Density, formation energy and mean nearest-neighbour distance across crystals that contain strontium

We calculated the density, formation energy and mean nearest-neighbour distance of 15 crystals that contain strontium. The method was PBE, and the runs were done in VASP 6.6.1. The mean atomic mass is the exception among the columns. It follows from the formula alone.

| crystal | structure | density (g/cm³) | formation energy (eV/atom) | mean atomic mass (u) | mean nearest-neighbour distance (Å) |
|---|---|---|---|---|---|
| BaSrCu4B4O12 | I422 | 3.96 | -1.9130 | 32.47 | 1.6080 |
| SrCaZr2Nb4O16 | C2 | 5.26 | -2.9820 | 39.07 | 1.9537 |
| SrAl2PbO6 | R32 | 6.69 | -2.2793 | 44.48 | 2.0041 |
| SrCeCuO4 | I4mm | 6.32 | -2.3280 | 50.75 | 2.0736 |
| CsSrNbWO6 | F-43m | 7.27 | -2.3652 | 59.33 | 2.1897 |
| Sr2TlCuO5 | P4/mmm | 6.82 | -1.6001 | 58.13 | 2.1935 |
| Sr2NbSbO6 | P4/mmm | 5.51 | -2.3801 | 48.59 | 2.2185 |
| Sr2NbInN4 | C2/m | 6.29 | -0.5733 | 54.87 | 2.2938 |
| SrGeTeSe6 | P312 | 4.71 | -0.2914 | 84.63 | 2.6368 |
| Sr3YSi8 | R32 | 3.50 | -0.3407 | 48.04 | 2.6475 |
| SrZn2As2 | P-3m1 | 5.31 | -0.6638 | 73.64 | 2.6859 |
| Sr2ZrAs4C | C2/m | 5.52 | -0.1046 | 72.27 | 2.7314 |
| SrPb2Cl6 | I4/mmm | 3.82 | -1.4626 | 79.41 | 2.7908 |
| SrPd2 | cubic Laves | 7.99 | -0.6292 | 100.15 | 2.9668 |
| K5SrCaP3 | I-4m2 | 2.08 | -0.5050 | 41.61 | 3.2777 |

K5SrCaP3 has the largest mean nearest-neighbour distance here, 3.2777 Å. BaSrCu4B4O12 has the smallest, 1.6080 Å. Put the mean nearest-neighbour distance next to the formation energy. Where the mean nearest-neighbour distance is larger, the formation energy is mostly higher as well. Not every pair follows this. For Sr2NbSbO6, the mean nearest-neighbour distance is 2.2185 Å, above the 1.6080 Å of BaSrCu4B4O12. But the formation energy of Sr2NbSbO6 is -2.3801 eV/atom, which is lower than the -1.9130 eV/atom of BaSrCu4B4O12.